Calculated formation energy and mean nearest-neighbour distance of crystals that contain selenium

Using VASP 6.6.1 with PBE+D3(BJ), formation energy and mean nearest-neighbour distance were computed for 15 crystals that contain selenium, and these values make up the table below.

| crystal | structure | formation energy (eV/atom) | mean nearest-neighbour distance (Å) |
|---|---|---|---|
| Zr2HfSnSe8 | Cm | -1.0703 | 2.674 |
| Zr2Hf3Te4Se6 | P3m1 | -1.1408 | 2.741 |
| Mo2SeS3 | Pmn2_1 | -0.9241 | 2.419 |
| MoSeS | P-6m2 | -0.8315 | 2.464 |
| InCuBi2Se5 | P3m1 | -0.3339 | 2.739 |
| Hf2Sn2TeSe4S3 | Pm | -0.8420 | 2.615 |
| ZrPtSe4 | P2/m | -0.7585 | 2.583 |
| Au8TeSe4S3 | P3m1 | 0.1621 | 2.475 |
| Hf3TeSe2S3 | P31m | -1.4200 | 2.596 |
| Hf3Ti2Te4Se6 | P3m1 | -1.0634 | 2.685 |
| GaIn5Te2Se4 | Cm | -0.3945 | 2.665 |
| Sb6TeSe5 | P3m1 | -0.2072 | 2.884 |
| NbW2MoSe8 | Pmm2 | -0.6556 | 2.540 |
| HfTaSe2S2 | Pm | -1.2148 | 2.526 |
| WMoSe4 | P2_1/m | -0.5040 | 2.543 |

Reading down the column, Au8TeSe4S3 has the highest formation energy, 0.1621 eV/atom, and Hf3TeSe2S3 the lowest, -1.4200 eV/atom. No clear connection between mean nearest-neighbour distance and formation energy can be read from these values. Both Zr2Hf3Te4Se6 and InCuBi2Se5 have close values of mean nearest-neighbour distance (2.741 Å and 2.739 Å), yet Zr2Hf3Te4Se6 has a formation energy of -1.1408 eV/atom and InCuBi2Se5 one of -0.3339 eV/atom. The 6 crystals that contain hafnium have a mean formation energy of -1.1252 eV/atom. The others average -0.4941 eV/atom.